## Change in volume per atom, density of states near the Fermi level and distance to the site's neighbours of point defects in crystals that contain copper

What follows are calculated change in volume per atom, density of states near the Fermi level and distance to the site's neighbours for 6 point defects in crystals that contain copper. I did the calculations in Quantum ESPRESSO 7.5 at the rev-vdW-DF2 level.

```
crystal	crystal structure	defect	change in volume (%)	DOS within 0.4 eV of the Fermi level (states/eV per atom)	mean distance to neighbours (Å)
CuSn5O6	P4mm	16.7% N	-2.6	0.20	1.95
CuSnO2	P4mm	25% Ga	1.1	0.17	1.93
AlCuSe2	Amm2	In-doped, cell of 36 atoms	1.5	0.21	2.79
Al2CuAg	P4mm	25% Li	-1.1	0.34	2.80
Cu2TeS	P4mm	25% Br	5.1	0.56	2.55
CuSn3O4	P4mm	Sb-doped, cell of 32 atoms	0.0	0.12	2.12
```

- I see a general trend: a larger distance to the site's neighbours usually comes with a higher density of states near the Fermi level.
- An exception I noticed is In-doped AlCuSe2: its distance to the site's neighbours of 2.79 Å is above the 2.55 Å of Cu2TeS with 25% Br, but its density of states near the Fermi level, 0.21 states/eV per atom, is lower than the 0.56 states/eV per atom I get for Cu2TeS with 25% Br.
- I get the highest density of states near the Fermi level for Cu2TeS with 25% Br (0.56 states/eV per atom) and the lowest density of states near the Fermi level for Sb-doped CuSn3O4 (0.12 states/eV per atom).